For this exercise I calculated the band gaps of 11 crystals that contain selenium with LDA, running PySCF, and collected the results in the table below. I took crystal structures that had already been relaxed with r2SCAN+D3(BJ). Only the mean atomic mass is not a calculated result here. The formula determines it.

| crystal | structure | mean atomic mass (u) | band gap (eV) |
|---|---|---|---|
| ZrSnSe2S2 | Pm | 72.00 | 0.00 |
| WMoSe3S | P2_1/m | 91.46 | 0.83 |
| Sb2TeSeS | R3m | 96.43 | 0.55 |
| MoSeS | P3m1 | 68.99 | 0.31 |
| W2Mo2SeS7 | P3m1 | 71.91 | 0.66 |
| NbW3Se8 | Pmm2 | 106.35 | 0.00 |
| AlInSe2 | Cm | 74.94 | 1.41 |
| Sn3Se4S2 | R3 | 81.79 | 0.67 |
| Nb3MoSeS7 | P3m1 | 56.50 | 0.00 |
| Nb2Mo2SeS7 | P3m1 | 56.76 | 0.00 |
| Mo2TeSe2S | P3m1 | 84.92 | 0.00 |

The band gap and mean atomic mass columns show no clear relation to each other. The 3 crystals that contain niobium have a mean band gap of 0.00 eV. For the others the mean is 0.55 eV.